The table contains 7 crystals of space group P4_2/m. For each crystal it shows the volume per atom, lattice parameter c and band gap, calculated with r2SCAN in VASP 6.6.1.

```
crystal     volume per atom (Å³)  c (Å)  band gap (eV)
NiS                        14.41   6.24          0.000
PtS                        17.21   6.62          0.399
PdS                        17.37   6.64          0.153
PtSe                       19.86   6.95          0.254
PdSe                       20.05   6.96          0.000
Cu4Pd                      12.25   7.19          0.000
BaSrHfSnO6                 13.91   8.25          4.911
```

There is no clear trend linking the band gap to the lattice parameter c in this set of crystals. The series NiS 0.000 eV, PdS 0.153 eV, PtS 0.399 eV differs in one element only, which moves down a group of the periodic table. Along the series the band gap increases at every step.